This table gives calculated volume per atom and formation energy for 8 crystals of space group Cmc2_1. The method is MACE-MPA-0, and the program is MACE. No calculation enters the mean atomic mass, which is fixed by the formula of each crystal.

```
crystal   volume per atom (Å³)  mean atomic mass (u)  formation energy (eV/atom)
NbAlO4                  12.477                  30.6                     -2.7365
GePbO2                  17.593                  78.0                     -1.2033
In3SbAs2                31.675                 102.7                     -0.2033
Ti3N2O3                 11.860                  27.5                     -2.4098
Li2SnO3                 12.437                  30.1                     -1.9045
Li2PbO3                 12.991                  44.8                     -1.5407
Li2GeO3                 11.129                  22.4                     -2.1088
CrMo2N3                  9.464                  47.7                     -0.4108
```

The highest formation energy belongs to In3SbAs2 (-0.2033 eV/atom), the lowest formation energy to NbAlO4 (-2.7365 eV/atom). Crystals with a higher formation energy mostly have a higher mean atomic mass as well. Li2GeO3 and NbAlO4 go against the tendency. With -2.1088 eV/atom against -2.7365 eV/atom, the formation energy of Li2GeO3 is higher, while its mean atomic mass, 22.4 u, is lower than that of NbAlO4, 30.6 u. In the series Li2GeO3 -2.1088 eV/atom, Li2SnO3 -1.9045 eV/atom, Li2PbO3 -1.5407 eV/atom, only one element changes, moving down its group, and each step raises the formation energy.